The table below lists 8 crystals of space group Fm-3m that contain oxygen with their band gap and mean nearest-neighbour distance. All values were calculated with r2SCAN in VASP.

```
crystal    band gap (eV)  mean nearest-neighbour distance (Å)
Ba2HfNbO6           0.00                                2.223
CsRbSb2O6           0.00                                2.210
ZrNbPb2O6           0.00                                2.199
Ba2InOsO6           1.01                                2.183
Ba2BiAsO6           2.00                                2.127
Ca2ZrTiO6           2.97                                2.122
MgSn2TeO6           2.64                                2.105
CaGe2PbO6           0.67                                2.055
```

If you compare pairs of crystals, the one with the larger band gap mostly has the smaller mean nearest-neighbour distance. Compare Ba2BiAsO6 with CaGe2PbO6: Ba2BiAsO6 has a larger band gap (2.00 eV versus 0.67 eV), and still its mean nearest-neighbour distance of 2.127 Å is larger than the 2.055 Å of CaGe2PbO6. Among these crystals, Ba2HfNbO6 has the largest mean nearest-neighbour distance (2.223 Å) and CaGe2PbO6 the smallest (2.055 Å).